Minimum direct gaps of crystals that contain tin

For 9 crystals that contain tin, the table gives the minimum direct gaps as obtained from PBE calculations carried out with GPAW 26.7.0. Before these calculations, the structures were relaxed with a different method, PBEsol. The mean atomic mass in the table is not a result of the calculations but follows directly from the chemical formula. Not all of these crystals are necessarily possible to make, and calculations like these do not settle the matter. Some of them exist only on paper.

```
crystal	mean atomic mass (u)	minimum direct gap (eV)
CaSnB2O6 (R-3)	27.6	4.35
Si2SnO6 (C2)	30.1	3.60
Si2SnO6 (C2/c)	30.1	3.39
HfSnPb2O6 (I4/m)	80.8	2.45
Sc2SnPbO6 (R3)	51.2	2.34
SrSnO2 (P2_1/m)	59.6	1.97
Si5Sn3 (P-43m)	62.1	0.69
Ge2SnTe2Se (P3m1)	99.7	0.38
Ge3SnTe2Se2 (Cm)	93.7	0.30
```

The minimum direct gap ranges from 0.30 eV for Ge3SnTe2Se2 to 4.35 eV for CaSnB2O6. Crystals with a larger minimum direct gap tend to have a lower mean atomic mass, although the trend is not without exceptions. The trend does not hold for HfSnPb2O6 and SrSnO2. With 2.45 eV, HfSnPb2O6 has the larger minimum direct gap (against 1.97 eV for SrSnO2), but its mean atomic mass is higher: 80.8 u against 59.6 u. If we separate the 6 crystals that contain oxygen from the others, their mean minimum direct gap is 3.02 eV against 0.46 eV.